This table collects calculated values for 9 aluminium-doped crystals that contain arsenic. The properties shown are change in volume per atom, substitution energy and distance to the site's neighbours, and every value comes from r2SCAN calculations in VASP.

| crystal | crystal structure | defect | change in volume (%) | substitution energy (eV) | mean distance to neighbours (Å) |
|---|---|---|---|---|---|
| GaInAsN | I2_12_12_1 | Al-doped, cell of 32 atoms | −1.82 | −1.2 | 2.21 |
| BeSnAs2 | I-42d | Al-doped, cell of 32 atoms | −1.53 | −0.3 | 2.47 |
| In4AsP3 | R3m | Al-doped, cell of 32 atoms | −1.44 | −0.6 | 2.42 |
| MgGa2SnAs4 | I-42m | Al-doped, cell of 32 atoms | −0.03 | −0.4 | 2.48 |
| Ga6Sb5As | Cm | Al-doped, cell of 36 atoms | 0.01 | 0.0 | 2.67 |
| GaIn3As4 | R3m | Al-doped, cell of 32 atoms | 0.09 | −0.4 | 2.53 |
| ZnSiAs2 | I-42d | Al-doped, cell of 32 atoms | 0.58 | −0.1 | 2.43 |
| V6SiAs | Pm-3 | Al-doped, cell of 32 atoms | 0.59 | 1.7 | 2.66 |
| CaZn2As2 | P-3m1 | Al-doped, cell of 30 atoms | 0.81 | 0.6 | 2.49 |

The crystal with the highest substitution energy is Al-doped V6SiAs (1.7 eV), and the one with the lowest substitution energy is Al-doped GaInAsN (−1.2 eV). As a rule, crystals with a larger change in volume per atom also have a higher substitution energy, though the rule does not hold in every case. One exception is given by Al-doped MgGa2SnAs4 and Al-doped BeSnAs2, with values of change in volume per atom of −0.03 % and −1.53 % and values of substitution energy of −0.4 eV and −0.3 eV. Here the crystal with the larger change in volume per atom, Al-doped MgGa2SnAs4, has the lower substitution energy. If we pick out the 3 crystals that contain indium, their mean substitution energy comes to −0.7 eV. The others have a mean substitution energy of 0.2 eV.